All values below come from MACE-MPA-0 calculations in MACE and give the maximum zone-centre phonon frequency without LO shift and density of 7 crystals that contain caesium.

| crystal | max. phonon at Γ, no LO shift (cm⁻¹) | density (g/cm³) |
|---|---|---|
| Cs2CdFeGe6N6 (Fm-3m) | 960.34 | 3.1 |
| CsNbO3 (R3m) | 646.39 | 5.7 |
| Cs3CuF5 (P4/mbm) | 475.84 | 4.3 |
| CsLiNb2S6 (R32) | 379.06 | 3.8 |
| Cs2InAuBr6 (Pmn2_1) | 220.42 | 4.7 |
| Cs2YAuI6 (P4/mmm) | 166.20 | 4.6 |
| CsNaSe (half-Heusler) | 94.78 | 3.1 |

In this set, densities do not follow maximum zone-centre phonon frequencies without LO shift in any clear way.